## Calculated minimum direct gaps for crystals of four elements

This table collects calculated minimum direct gaps for 10 crystals of four elements. The method throughout is HSE06, and the program is VASP 6.6.1. Before these calculations, the structures had been relaxed with another method, r2SCAN. The mean atomic mass listed here follows from the formula alone and is not an output of the calculations.

| crystal | structure | mean atomic mass (u) | minimum direct gap (eV) |
|---|---|---|---|
| Al3BAsP3 | Pmm2 | 32.45 | 1.576 |
| La2TaNbO8 | P2 | 56.64 | 5.214 |
| Sc3AlInN5 | Imm2 | 34.67 | 2.197 |
| AlIn2AsP2 | I-4m2 | 65.58 | 1.695 |
| WSiSn2O8 | R3m | 48.11 | 3.426 |
| TiSnPb2O6 | P4mm | 67.70 | 3.432 |
| AgAu3Bi4O8 | Imm2 | 103.92 | 2.590 |
| Al2CuAgTe4 | I-4 | 91.97 | 2.055 |
| Sc2GaInN4 | C2/m | 41.31 | 3.018 |
| La2ScAlO6 | P4/mmm | 44.58 | 4.360 |

- The largest minimum direct gap in the table belongs to La2TaNbO8 (5.214 eV). The smallest minimum direct gap belongs to Al3BAsP3 (1.576 eV).
- In this table the minimum direct gap and the mean atomic mass show no clear relation to each other.
- The 5 crystals that contain oxygen have a mean minimum direct gap of 3.804 eV. For the others the mean is 2.108 eV.